# Calculated band gaps of crystals that contain gallium

This table holds calculated band gaps for 14 crystals that contain gallium. The calculations used HSE06@PBE as implemented in GPAW. Geometries come from an earlier relaxation with PBEsol. The column of mean atomic mass comes from the chemical formula alone.

```
crystal     structure  mean atomic mass (u)  band gap (eV)
Al2Ga3InN6         R3                  38.5           3.23
AlGa2P3        Cmc2_1                  43.2           2.31
AlGa4BAs6          Cm                  63.9           0.74
Ba2TaGaO6       Fm-3m                  62.1           5.80
GaAl3N4         Pm-3m                  25.8           3.17
Zr2GaAuO6        Pmm2                  54.5           1.71
Ga4As3P         P-43m                  66.8           1.59
Ga5As3P2         Imm2                  63.5           1.80
GaIn2AsP2       I-4m2                  72.7           1.13
AlGa4Sb5          I-4                  91.5           0.99
AlGaIn4P6        P3m1                  61.8           1.44
GaAl3N4          P3m1                  25.8           4.72
YGa3In2N6        P3m1                  51.0           1.58
Ga5InP6            R3                  54.1           2.02
```

Where the mean atomic mass is higher, the band gap is usually smaller. Ba2TaGaO6 has a higher mean atomic mass than AlGa2P3 (62.1 u against 43.2 u). Its band gap is nevertheless larger: 5.80 eV against 2.31 eV. Ga5As3P2 compared with YGa3In2N6 is an exception too. Although the mean atomic mass of Ga5As3P2 is higher (63.5 u against 51.0 u), its band gap is larger: 1.80 eV against 1.58 eV. Although Ba2TaGaO6 and AlGaIn4P6 are close in mean atomic mass (62.1 u and 61.8 u), the band gap of Ba2TaGaO6 is 5.80 eV and that of AlGaIn4P6 is 1.44 eV. Range of the band gap: from 0.74 eV for AlGa4BAs6 to 5.80 eV for Ba2TaGaO6.